# Computed change in volume per atom and distance to the site's neighbours, cadmium-doped crystals

This table holds change in volume per atom and distance to the site's neighbours of 6 cadmium-doped crystals, each computed with PBEsol using SIESTA.

```
crystal     crystal structure                                                             defect  change in volume (%)  mean distance to neighbours (Å)
Li                       R-3m                                         Cd-doped, cell of 48 atoms                  -1.6                            2.944
Al2GaInSb4               P3m1                                         Cd-doped, cell of 32 atoms                  -0.7                            2.759
ScInCu2O4                P2/m                                         Cd-doped, cell of 32 atoms                   0.2                            2.291
AgCl                     R-3m  Cd-doped, −3% biaxial strain in the (111) plane, cell of 32 atoms                   1.1                            2.703
Zn4Te2SeS                P3m1                                         Cd-doped, cell of 32 atoms                   1.3                            2.650
Zn2SeS                    R3m                                         Cd-doped, cell of 28 atoms                   1.6                            2.541
```

As a rule, though not without exceptions, a crystal with a larger distance to the site's neighbours has a smaller change in volume per atom. The comparison between Cd-doped Zn4Te2SeS and Cd-doped ScInCu2O4 breaks the pattern. The distance to the site's neighbours is 2.650 Å for Cd-doped Zn4Te2SeS and 2.291 Å for Cd-doped ScInCu2O4, but the change in volume per atom of Cd-doped Zn4Te2SeS, 1.3 %, is larger than the 0.2 % found for Cd-doped ScInCu2O4. The distance to the site's neighbours ranges from 2.291 Å for Cd-doped ScInCu2O4 to 2.944 Å for Cd-doped Li.